This section reports effective hole mass and effective electron mass of 9 crystals of three elements, computed with LDA in CP2K. The mean atomic mass requires no calculation beyond the formula of each crystal.

```json
[
  {"crystal": "InAlSb2", "structure": "P3m1", "hole mass (mₑ)": 0.1, "electron mass (mₑ)": 0.06, "mean atomic mass (u)": 96},
  {"crystal": "Mg3ZnTe4", "structure": "Cm", "hole mass (mₑ)": 0.4, "electron mass (mₑ)": 0.14, "mean atomic mass (u)": 81},
  {"crystal": "ScInN2", "structure": "I4_1/amd", "hole mass (mₑ)": 0.5, "electron mass (mₑ)": 0.22, "mean atomic mass (u)": 47},
  {"crystal": "ScInN2", "structure": "P3m1", "hole mass (mₑ)": 0.6, "electron mass (mₑ)": 0.20, "mean atomic mass (u)": 47},
  {"crystal": "MgSnO2", "structure": "P4/nmm", "hole mass (mₑ)": 0.7, "electron mass (mₑ)": 0.39, "mean atomic mass (u)": 44},
  {"crystal": "MoSeS", "structure": "P6_3mc", "hole mass (mₑ)": 0.8, "electron mass (mₑ)": 0.53, "mean atomic mass (u)": 69},
  {"crystal": "SiSn2N4", "structure": "P2_1/m", "hole mass (mₑ)": 1.3, "electron mass (mₑ)": 0.26, "mean atomic mass (u)": 46},
  {"crystal": "ScInN2", "structure": "Pmc2_1", "hole mass (mₑ)": 1.5, "electron mass (mₑ)": 0.37, "mean atomic mass (u)": 47},
  {"crystal": "Sc4N3F3", "structure": "C2", "hole mass (mₑ)": 2.3, "electron mass (mₑ)": 1.88, "mean atomic mass (u)": 28}
]
```

Of the crystals listed, Sc4N3F3 has the largest effective electron mass, at 1.88 mₑ, and InAlSb2 the smallest, at 0.06 mₑ. The effective hole mass and the effective electron mass broadly rise together: a larger effective hole mass usually comes with a larger effective electron mass. A counterexample is SiSn2N4 against MgSnO2: its effective hole mass is larger (1.3 mₑ against 0.7 mₑ), but its effective electron mass of 0.26 mₑ is smaller than the 0.39 mₑ of MgSnO2.